The table below lists the electron affinity and band gap of 13 films with (11-20) faces, all calculated with HSE06@PBE in GPAW. Structure relaxation was done separately, with PBE, ahead of the calculations reported here.

```
crystal             crystal structure             film  electron affinity (eV)  band gap (eV)
AlInP2(11-20)                     R3m            6.1 Å                   4.583          1.297
AlGaO3(11-20)                     R-3            9.9 Å                   4.529          3.884
InBSbP(11-20)                    P3m1            3.9 Å                   4.010          1.459
Mg2Cd2TeSe3(11-20)               P3m1           11.0 Å                   3.857          2.426
LiGaS2(11-20)                     R3m            9.0 Å                   3.789          2.843
Zn3CdS4(11-20)                   P3m1            9.8 Å                   3.696          3.191
CaZn2As2(11-20)                 P-3m1            8.4 Å                   3.021          1.543
ZnCdTe2(11-20)                   P3m1            4.5 Å                   3.002          3.118
SiGe5(11-20)                     P3m1  4.0 Å, H-capped                   2.835          2.531
Sr2IBrCl2(11-20)                  R3m            7.2 Å                   1.833          4.654
CaHCl(11-20)                 P6_3/mmc            3.8 Å                   1.777          4.612
KCaCO3F(11-20)                  P-6m2           10.3 Å                   1.435          5.654
RbClO3(11-20)                     R3m            6.1 Å                   0.897          6.723
```

- In most cases, the crystals with a larger electron affinity show a smaller band gap.
- Exceptions exist. Take AlGaO3(11-20): its electron affinity, 4.529 eV, is larger than that of CaZn2As2(11-20), 3.021 eV. Yet its band gap, 3.884 eV, is larger than that of CaZn2As2(11-20), 1.543 eV.
- At the top end of the electron affinity range sits AlInP2(11-20) with 4.583 eV, and at the bottom end sits RbClO3(11-20) with 0.897 eV.
- Splitting the table, the 3 entries that contain chlorine come out at a mean electron affinity of 1.502 eV, compared with 3.476 eV for the remainder.